Elastic constants C44 of crystals that contain gallium

Here we list elastic constants C44 for 18 crystals that contain gallium. The calculations used PET-OMAD-S+D3(BJ) and were run in UPET. The mean atomic mass is given by the formula of each crystal. It is not a result of the calculations.

```
crystal	mean atomic mass (u)	C44 (GPa)
GaB5N6 (P-62m)	17.32	2
Al4Ga3As6N (R3m)	55.76	29
GaAg2BTe4 (I-4)	100.83	21
GaBAsN (P-6m2)	42.37	2
Ga4InN5 (I-4m2)	46.37	114
Ga5In2P7 (R3m)	56.79	33
LiGaSe2 (P-3m1)	58.65	20
GaAlSb2 (P-4m2)	85.06	37
GaAlAs2 (P-4m2)	61.64	49
Ga5In3N8 (P3m1)	50.32	57
GaBiSeO6 (P312)	50.41	77
Ga6InN7 (R3m)	45.09	74
Ga4InSb5 (I-4m2)	100.25	32
Al2GaIn2N5 (R3m)	42.34	62
AlGa3B4P4N4 (P-6m2)	28.71	14
Ga3AlN4 (P3m1)	36.52	88
GaAlSb2 (I-42d)	85.06	37
AlGa2In3As6 (P-4m2)	80.03	39
```

In this table, the elastic constant C44 says little about the mean atomic mass. 4 crystals in the table contain boron. Their mean elastic constant C44 is 10 GPa, against 53 GPa for the rest.

Some of these crystals exist only on paper. The calculations do not show which ones can be made.